Computed values for crystals that contain tin: mean nearest-neighbour distance and Poisson's ratio

Calculations with r2SCAN+D3(BJ), performed in the unnamed plane-wave code, provide the mean nearest-neighbour distance and Poisson's ratio of 10 crystals that contain tin, which are shown in the table. The mean atomic mass is derived from the composition given by the formula, not from any calculation.

```json
[
  {"crystal": "MgSnO3", "structure": "R-3", "mean nearest-neighbour distance (Å)": 2.0321, "Poisson's ratio": 0.275, "mean atomic mass (u)": 38.20},
  {"crystal": "BeSnP2", "structure": "I-42d", "mean nearest-neighbour distance (Å)": 2.2642, "Poisson's ratio": 0.220, "mean atomic mass (u)": 47.42},
  {"crystal": "BeCdSn2P4", "structure": "I-4", "mean nearest-neighbour distance (Å)": 2.3211, "Poisson's ratio": 0.264, "mean atomic mass (u)": 60.34},
  {"crystal": "SnS2", "structure": "P4_2/nmc", "mean nearest-neighbour distance (Å)": 2.4141, "Poisson's ratio": 0.281, "mean atomic mass (u)": 60.94},
  {"crystal": "GeSnSe2S2", "structure": "Pm", "mean nearest-neighbour distance (Å)": 2.5132, "Poisson's ratio": 0.246, "mean atomic mass (u)": 68.90},
  {"crystal": "CdSnP2", "structure": "I-42d", "mean nearest-neighbour distance (Å)": 2.5249, "Poisson's ratio": 0.298, "mean atomic mass (u)": 73.27},
  {"crystal": "TiSn2Se2S4", "structure": "C2/m", "mean nearest-neighbour distance (Å)": 2.5329, "Poisson's ratio": 0.242, "mean atomic mass (u)": 63.50},
  {"crystal": "SnTeS", "structure": "P4_2mc", "mean nearest-neighbour distance (Å)": 2.5621, "Poisson's ratio": 0.327, "mean atomic mass (u)": 92.79},
  {"crystal": "Cu3Sn", "structure": "P6_3/mmc", "mean nearest-neighbour distance (Å)": 2.5959, "Poisson's ratio": 0.330, "mean atomic mass (u)": 77.34},
  {"crystal": "Sn2Te3S", "structure": "Fmm2", "mean nearest-neighbour distance (Å)": 2.6128, "Poisson's ratio": 0.324, "mean atomic mass (u)": 108.71}
]
```

Crystals with a higher Poisson's ratio tend to have a higher mean atomic mass as well, although the relation is not strict. A case that does not fit is that of MgSnO3 and TiSn2Se2S4. The Poisson's ratio is 0.275 for MgSnO3 and 0.242 for TiSn2Se2S4, and the mean atomic mass is 38.20 u and 63.50 u, so the crystal with the higher Poisson's ratio here has the lower mean atomic mass. The highest Poisson's ratio in the table belongs to Cu3Sn (0.330), while BeSnP2 has the lowest (0.220).